Net spin moment per atom, formation energy and volume per atom, calculated for crystals that contain vanadium

The table lists the net spin moment per atom, formation energy and volume per atom of 8 crystals that contain vanadium, calculated with PBEsol in Quantum ESPRESSO 7.5.

```
crystal,structure,net moment per atom (μB),formation energy (eV/atom),volume per atom (Å³)
Hf2VN3,I4/mmm,0.1,-1.6657,10.645
VO2,C2/m,0.3,-2.4579,11.060
NbVIr2O8,Pm,0.1,-1.7200,10.684
VNiSb,half-Heusler,0.7,-0.1077,16.383
VPb2,P6_222,0.4,0.5236,22.046
V2FeRu,P4/mmm,0.3,-0.2010,12.330
V2MoO6,P4_2/mnm,0.0,-2.2984,9.942
TiNb2VSe8,C2/m,0.2,-0.7575,20.373
```

Values of volume per atom range from 9.942 Å³ for V2MoO6 to 22.046 Å³ for VPb2. Where the net spin moment per atom is larger, the volume per atom is mostly larger too. Compare VO2 with TiNb2VSe8: the net spin moment per atom is 0.3 μB against 0.2 μB, so larger for VO2, while the volume per atom of VO2 is smaller, 11.060 Å³ against 20.373 Å³. The mean volume per atom is 10.562 Å³ over the 3 crystals that contain oxygen and 16.355 Å³ over the remainder.